Computed values of mean nearest-neighbour distance and band gap across films that contain magnesium

Listed below are 19 films that contain magnesium together with their mean nearest-neighbour distance and band gap. Each value is the result of a PBEsol calculation performed in Quantum ESPRESSO.

\begin{tabular}{lrrrr}
\hline
crystal & crystal structure & film & mean nearest-neighbour distance (Å) & band gap (eV) \\
\hline
Li2MgTl(110) & Heusler & 9.4 Å & 2.944 & 0.0 \\
MgCd3Se2S2(010) & Cm & 4.2 Å & 2.450 & 2.3 \\
MgAl(001) & Fd-3m & 6.4 Å & 2.873 & 0.0 \\
Li5Mg(11-20) & P-6m2 & 9.2 Å & 2.991 & 0.0 \\
Mg2P2O7(110) & C2/m & 15.0 Å & 1.626 & 5.0 \\
MgC2(001) & I4/mmm & 16.9 Å & 1.571 & 1.7 \\
Li2MgPb(0001) & P6\_3/mmc & 13.0 Å & 2.834 & 0.0 \\
MgO(10-10) & P6\_3/mmc & 15.1 Å & 2.001 & 3.1 \\
Mg3Br4F2(100) & I4/mmm & 11.6 Å & 2.254 & 3.4 \\
Mg3P2(111) & Pn-3m & 10.4 Å & 2.535 & 1.3 \\
CaMgO4(001) & P2\_1/c & 7.8 Å & 1.724 & 3.0 \\
SrMgS2(001) & – & 10 Å, Sr at the surface & 2.600 & 1.9 \\
MgZnO2(010) & Cm & 8.2 Å & 1.921 & 2.1 \\
MgSiO3(100) & – & 12 Å, O at the surface & 1.710 & 4.6 \\
MgAu(110) & – & 9 Å, Mg at the surface & 2.794 & 0.0 \\
MgZn2P2(11-20) & P-3m1 & 5.9 Å & 2.430 & 0.6 \\
Li4Mg(100) & C2/m & 13.7 Å & 2.884 & 0.0 \\
MgSiN2(11-20) & R3m & 9.2 Å & 1.769 & 1.6 \\
Mg4ZnO5(100) & C2/m & 17.2 Å & 2.026 & 0.3 \\
\hline
\end{tabular}

No crystal in the table exceeds the mean nearest-neighbour distance of Li5Mg(11-20), which is 2.991 Å, and none falls below that of MgC2(001), which is 1.571 Å. As a rule, the crystals whose band gap is larger are those whose mean nearest-neighbour distance is smaller. The tendency is not without exceptions.

One departure from the trend concerns Mg3Br4F2(100) and MgC2(001). With a band gap of 3.4 eV, Mg3Br4F2(100) lies above MgC2(001) at 1.7 eV, but its mean nearest-neighbour distance, 2.254 Å, is larger than that of MgC2(001), 1.571 Å. The comparison of SrMgS2(001) with Mg4ZnO5(100) gives a further counterexample. Here SrMgS2(001) has the larger band gap (1.9 eV versus 0.3 eV), and its mean nearest-neighbour distance, at 2.600 Å, is nevertheless larger than the value of 2.026 Å for Mg4ZnO5(100).